### Elastic constant C44, Debye temperature and longitudinal speed of sound of crystals that contain cadmium

All elastic constant C44, Debye temperature and longitudinal speed of sound values in the following table come from r2SCAN calculations in GPAW. The table covers 8 crystals that contain cadmium.

| crystal | C44 (GPa) | elastic Debye temperature (K) | longitudinal speed of sound (km/s) |
|---|---|---|---|
| Cd4TeSeS2 (P3m1) | 13 | 187.66 | 3.7 |
| ZnCdSe2 (R3m) | 18 | 221.82 | 3.9 |
| LiAlCd2Te4 (I-42m) | 21 | 179.44 | 3.3 |
| ZnCd2Te3 (I-4m2) | 23 | 180.88 | 3.4 |
| BaCd2P2 (P-3m1) | 32 | 282.58 | 4.3 |
| LiCdBi (half-Heusler) | 25 | 190.56 | 3.1 |
| ZnCdHgS3 (P3m1) | 17 | 217.14 | 4.0 |
| CdTe (rock salt) | 21 | 200.00 | 3.5 |

- Of all entries, BaCd2P2 has the highest Debye temperature, at 282.58 K, and LiAlCd2Te4 the lowest, at 179.44 K.
- Crystals with a higher longitudinal speed of sound mostly have a higher Debye temperature as well.
- Compare ZnCd2Te3 with LiCdBi: with longitudinal speed of sound values of 3.4 km/s and 3.1 km/s, the longitudinal speed of sound of ZnCd2Te3 is higher. Its Debye temperature, however, is lower, at 180.88 K against 190.56 K.
- The 4 crystals that contain tellurium have a mean Debye temperature of 187.00 K. For the others the mean is 228.02 K.